Entries: 11 point defects in crystals that contain aluminium. Columns: maximum gap near the Fermi level and maximum atomic spin moment, as calculated with LDA in Quantum ESPRESSO.

```
crystal	crystal structure	defect	max. gap near the Fermi level (eV)	max. spin moment of an atom (μB)
LiAlO2	R-3m	Cd-doped, cell of 64 atoms	5.080	0.122
ScAlO3	R3c	Sn-doped, cell of 40 atoms	3.508	0.111
Mg2AlGa3O8	Imm2	Ga vacancy (4-fold site), cell of 27 atoms	3.018	0.555
Al5GaN6	Cm	6.67% Sn	2.844	0.137
Zn2Al3GaO8	Cm	Zn vacancy (site 2 of 2), cell of 27 atoms	2.727	0.398
YScAl2O6	R3	Ge-doped, cell of 40 atoms	2.720	0.145
AlGa2InO6	R3	Cd-doped, cell of 40 atoms	2.703	0.103
AlIn3O6	R3	In vacancy (site 3 of 3), cell of 39 atoms	1.941	0.306
Ga3AlN4	Cmm2	Al vacancy, +1% biaxial strain in the (110) plane, cell of 31 atoms	1.842	0.436
GaAlP2	P-4m2	P vacancy (next to 4 Al), cell of 31 atoms	0.754	0.050
Sc2AlInN4	P2/m	Mn-doped, −0.5% biaxial strain in the (001) plane, cell of 32 atoms	0.686	1.851
```

Of all entries, Mn-doped Sc2AlInN4 has the largest maximum atomic spin moment at 1.851 μB, while the P vacancy in GaAlP2 has the smallest at 0.050 μB. No clear link between the maximum atomic spin moment and the maximum gap near the Fermi level is visible here.